The calculations cover 14 crystals of three elements. They were run with MACE-MPA-0+D3(BJ) in MACE. The table collects the resulting formation energy, maximum zone-centre phonon frequency without LO shift, elastic constant C33 and elastic constant C11.

| crystal | formation energy (eV/atom) | max. phonon at Γ, no LO shift (cm⁻¹) | C33 (GPa) | C11 (GPa) |
|---|---|---|---|---|
| ZrTi2S6 (P-3m1) | -1.4462 | 354.05 | 40.70 | 154.39 |
| Cs5SeCl3 (P-62m) | -1.5540 | 183.13 | 23.86 | 17.42 |
| TlSbO2 (P4mm) | -1.1981 | 426.36 | 11.77 | 63.17 |
| NaTaO3 (P4/mbm) | -2.8570 | 913.58 | 448.75 | 230.94 |
| TiSiO4 (I4_1md) | -3.0034 | 880.79 | 582.20 | 493.46 |
| Hf5SiN8 (R-3m) | -1.5633 | 746.18 | 344.08 | 366.75 |
| ZnCS3 (R-3c) | -0.0958 | 873.94 | 79.36 | 117.82 |
| NbTlC2 (P6_3mc) | 0.8763 | 552.83 | 136.90 | 122.36 |
| BiSbTe2 (P3m1) | -0.1640 | 167.53 | 51.90 | 66.51 |
| SnPbI6 (R3) | -0.7821 | 150.07 | 19.08 | 18.93 |
| Al7Sb3As4 (R3m) | -0.2462 | 360.37 | 130.65 | 116.00 |
| Rb3AuO2 (R-3c) | -1.0985 | 486.87 | 71.07 | 35.54 |
| SnSb2O6 (R3) | -1.4571 | 684.96 | 124.57 | 61.35 |
| GeBiTe3 (R-3) | -0.1602 | 269.06 | 51.37 | 60.98 |

A higher elastic constant C33 usually means a higher maximum zone-centre phonon frequency without LO shift in this table. The link is a tendency, not an exact one. One exception is BiSbTe2 against TlSbO2. BiSbTe2 has the higher elastic constant C33 (51.90 GPa against 11.77 GPa). Yet its maximum zone-centre phonon frequency without LO shift is lower: 167.53 cm⁻¹ against 426.36 cm⁻¹. We see the same break with NbTlC2 and ZnCS3. For NbTlC2, the elastic constant C33 is 136.90 GPa. For ZnCS3, it is 79.36 GPa. So NbTlC2 has the higher elastic constant C33 of the two. Still, its maximum zone-centre phonon frequency without LO shift is lower: 552.83 cm⁻¹ for NbTlC2 and 873.94 cm⁻¹ for ZnCS3. Of all crystals in the table, TiSiO4 has the highest elastic constant C33, at 582.20 GPa. The lowest elastic constant C33 belongs to TlSbO2, at 11.77 GPa.